Each of the 12 films that contain oxygen in the table has been treated with HSE06@PBE in GPAW 26.7.0, and the ionisation energy, electron affinity and band gap given there are the results of these calculations. For the structures themselves, a prior relaxation with PBE was used.

```
crystal          crystal structure                    film  ionisation energy (eV)  electron affinity (eV)  band gap (eV)
Li2O(111)             antifluorite                  16.0 Å                   5.222                   0.904           4.32
LaYO3(11-20)                  P3m1                   9.5 Å                   5.271                   1.099           4.17
KNa2AuO2(001)                 Pnnm                   7.9 Å                   4.142                   1.593           2.55
Mg3ZnO4(100)                     –  8 Å, Mg at the surface                   6.237                   2.237           4.00
Na2ZnGeO4(010)                C2/m                   7.6 Å                   5.731                   2.752           2.98
Mg2ZnCdO4(110)                P4mm                  11.1 Å                   5.937                   3.643           2.29
Mg2ZnO3(010)                  C2/m                   4.5 Å                   6.299                   3.814           2.49
Al2O3(010)                    Pnnm                  14.6 Å                   8.813                   3.872           4.94
MgZn2CdO4(010)                  Cm                   6.8 Å                   7.229                   4.267           2.96
CdMoSnO6(11-20)               P312                   5.3 Å                   8.804                   4.660           4.14
HfSnO4(100)                   Cmmm                  13.7 Å                   8.744                   5.762           2.98
GeO2(110)                   rutile                   6.3 Å                   9.452                   6.095           3.36
```

A larger electron affinity generally goes along with a higher ionisation energy in this table. A comparison of HfSnO4(100) with Al2O3(010) runs the other way. With 5.762 eV against 3.872 eV, the electron affinity of HfSnO4(100) is larger, while its ionisation energy, 8.744 eV against 8.813 eV, is lower.